We calculated volume per atom and density for 8 crystals of two elements with B86bPBE, using ABACUS 3.10.1. The table gives the results. The mean atomic mass is not a calculated result but follows from the formula.

```
crystal,volume per atom (Å³),density (g/cm³),mean atomic mass (u)
HgTe (zinc blende),37.2,7.33,164.09
PbTe (rock salt),35.7,7.79,167.40
InP (zinc blende),26.4,4.59,72.90
GaAs (zinc blende),23.9,5.01,72.32
ZnSe (zinc blende),23.7,5.05,72.18
BaO (rock salt),22.0,5.80,76.66
MgO (rock salt),9.7,3.46,20.15
LiF (rock salt),8.4,2.55,12.97
```

Where the density is higher, the mean atomic mass is mostly higher as well. The trend does not hold for ZnSe and InP. With 5.05 g/cm³ against 4.59 g/cm³, the density of ZnSe is higher, while its mean atomic mass, 72.18 u against 72.90 u, is lower.

InP is less dense than ZnSe because its volume per atom, 26.4 Å³, exceeds that of ZnSe, 23.7 Å³, by enough to offset its heavier atoms. PbTe has the highest density in the table, 7.79 g/cm³. The lowest density, 2.55 g/cm³, belongs to LiF.